This table lists the density and band gap of 10 crystals of space group R32 that contain oxygen. All values were calculated with PBE in GPAW 26.7.0.

| crystal | density (g/cm³) | band gap (eV) |
|---|---|---|
| ZrAl2PbO6 | 6.9 | 2.16 |
| Co3Au3O8 | 8.7 | 0.00 |
| MgHfAl2O6 | 6.0 | 3.70 |
| FeNiO3 | 5.8 | 0.00 |
| CaHfAl2O6 | 6.0 | 3.81 |
| BaTiAl2O6 | 5.0 | 1.59 |
| SrHfAl2O6 | 6.6 | 3.63 |
| LaCr2BO6 | 5.4 | 0.33 |
| Fe3Au3O8 | 8.3 | 0.00 |
| BaHfAl2O6 | 6.9 | 3.12 |

Look at MgHfAl2O6 3.70 eV, CaHfAl2O6 3.81 eV, SrHfAl2O6 3.63 eV, BaHfAl2O6 3.12 eV. One element goes down the group, but the band gap does not change in one direction. There is no clear link between the density and the band gap here. The 6 crystals that contain aluminium have a mean band gap of 3.00 eV. For the others the mean is 0.08 eV.